Using SIESTA with PBEsol, we calculated the ionisation energy, electron affinity and minimum direct gap of 8 films that contain phosphorus. The table summarizes the values. Before these calculations, the structures were relaxed with PBE.

| crystal | crystal structure | film | ionisation energy (eV) | electron affinity (eV) | minimum direct gap (eV) |
|---|---|---|---|---|---|
| GaAlP2(11-20) | P3m1 | 3.9 Å | 5.781 | 3.7 | 2.185 |
| KLi2PS4(100) | I-42m | 9.8 Å | 5.630 | 3.1 | 2.562 |
| GaInP2(11-20) | P3m1 | 6.1 Å | 5.485 | 4.4 | 1.364 |
| GaP(110) | zinc blende | 3.9 Å | 5.483 | 3.6 | 2.079 |
| Al3B2As3P2(11-20) | R3m | 3.7 Å | 5.478 | 3.9 | 1.592 |
| AlGa5P6(010) | Cm | 11.7 Å | 5.266 | 4.2 | 1.615 |
| In4P3N(11-20) | R3m | 8.1 Å | 5.208 | 4.4 | 0.909 |
| Al2PN(11-20) | R3m | 5.2 Å | 5.136 | 4.4 | 0.712 |

Of the crystals in the table, KLi2PS4(100) has the largest minimum direct gap, at 2.562 eV, and Al2PN(11-20) has the smallest, at 0.712 eV. In most cases, a larger electron affinity goes together with a smaller minimum direct gap. One exception: GaAlP2(11-20) has a larger electron affinity than GaP(110) (3.7 eV against 3.6 eV), while the minimum direct gap of GaAlP2(11-20) is larger (2.185 eV against 2.079 eV).